Below are the formation energy and band gap of 10 crystals that contain zinc. They were calculated, not measured. The method was LDA, and the program was GPAW. The mean atomic mass depends only on the formula. It is not an output of the calculations.

| crystal | formation energy (eV/atom) | band gap (eV) | mean atomic mass (u) |
|---|---|---|---|
| Li6Zn2Pt6GeSn (Fmm2) | -0.4699 | 0.000 | 95.89 |
| ZnCoO2 (P3m1) | -1.1686 | 0.000 | 39.08 |
| ZnAl (CsCl type) | 0.1289 | 0.000 | 46.18 |
| ZnSe2 (P6_3/mmc) | -0.0593 | 0.000 | 74.44 |
| ZnHg2S3 (P3m1) | -0.4573 | 0.000 | 93.79 |
| ZnSiAs2 (P3m1) | -0.0667 | 0.000 | 60.83 |
| ZnNi (WC type) | -0.1826 | 0.000 | 62.04 |
| Zn4PbSe5 (Imm2) | -0.5428 | 0.980 | 86.36 |
| Zn2Be2SeS3 (P3m1) | -0.9135 | 2.252 | 40.49 |
| V2ZnCdO7 (C2) | -2.2471 | 2.323 | 35.61 |

The band gap and the formation energy tend to move in opposite directions. This holds for most entries. Zn4PbSe5 and ZnCoO2 go against this tendency. Zn4PbSe5 has the larger band gap, 0.980 eV against 0.000 eV. Yet its formation energy is higher, -0.5428 eV/atom against -1.1686 eV/atom. ZnAl has the highest formation energy of the table, 0.1289 eV/atom. V2ZnCdO7 has the lowest, -2.2471 eV/atom.